**Indium vacancies: density of states near the Fermi level and defect formation energy**

Calculations with r2SCAN, carried out in GPAW 26.7.0, provide the density of states near the Fermi level and defect formation energy of the 12 indium vacancies listed in the table below.

| crystal | crystal structure | defect | DOS within 0.4 eV of the Fermi level (states/eV per atom) | defect formation energy (eV) |
|---|---|---|---|---|
| Hf2InC | P6_3/mmc | In vacancy, cell of 31 atoms | 0.350 | 3.07 |
| Zr2InC | P6_3/mmc | In vacancy, cell of 31 atoms | 0.378 | 2.82 |
| GaIn2Sb3 | P3m1 | In vacancy (site 2 of 2), cell of 23 atoms | 0.380 | 2.74 |
| In2GeTe4 | – | In vacancy, sheet, cell of 27 atoms | 0.366 | 2.38 |
| Ga2InAu2 | P6_3/mmc | In vacancy, cell of 29 atoms | 0.343 | 1.58 |
| LiInAg2 | Heusler | In vacancy, cell of 31 atoms | 0.276 | 1.53 |
| LiIn | CsCl type | In vacancy, cell of 31 atoms | 0.302 | 0.85 |
| Na3InO2 | Pmmm | In vacancy, cell of 23 atoms | 0.204 | 0.68 |
| AlIn2SbP2 | P-3m1 | In vacancy, cell of 23 atoms | 0.326 | 0.64 |
| AlInB2P4 | R3m | In vacancy, cell of 31 atoms | 0.135 | 0.31 |
| Li3In | I4/mmm | In vacancy, cell of 31 atoms | 0.358 | 0.25 |
| Al3In3P2N4 | P3m1 | In vacancy (site 2 of 3), cell of 35 atoms | 0.108 | −0.21 |

The highest density of states near the Fermi level in the table belongs to the In vacancy in GaIn2Sb3, at 0.380 states/eV per atom, while the lowest is that of the In vacancy in Al3In3P2N4, at 0.108 states/eV per atom. Crystals with a higher density of states near the Fermi level tend to have a higher defect formation energy as well, although the relation is not strict. The tendency does not hold for the In vacancy in Li3In and the In vacancy in LiInAg2. The density of states near the Fermi level is 0.358 states/eV per atom for the In vacancy in Li3In and 0.276 states/eV per atom for the In vacancy in LiInAg2, but the defect formation energy of the In vacancy in Li3In, 0.25 eV, is lower than the 1.53 eV of the In vacancy in LiInAg2. The mean density of states near the Fermi level is 0.190 states/eV per atom for the 3 crystals that contain phosphorus and 0.329 states/eV per atom for those that do not.